# Table of band gap and shear modulus: crystals of space group P-42_1m

For 8 crystals of space group P-42_1m, the band gap and shear modulus were calculated with PBEsol, using the unnamed plane-wave code. The values are collected below.

<table>
<tr><th>crystal</th><th>band gap (eV)</th><th>shear modulus (GPa)</th></tr>
<tr><td>IrRuO4</td><td>0.0</td><td>102.5</td></tr>
<tr><td>VSnO4</td><td>0.0</td><td>100.7</td></tr>
<tr><td>TiVO4</td><td>0.0</td><td>103.9</td></tr>
<tr><td>ScAgS2</td><td>0.7</td><td>37.4</td></tr>
<tr><td>GeSnO4</td><td>1.0</td><td>105.1</td></tr>
<tr><td>YAgS2</td><td>1.2</td><td>32.9</td></tr>
<tr><td>SnSiO4</td><td>2.0</td><td>128.9</td></tr>
<tr><td>HfSnO4</td><td>2.6</td><td>93.9</td></tr>
</table>

There is no clear connection here between the band gap and the shear modulus.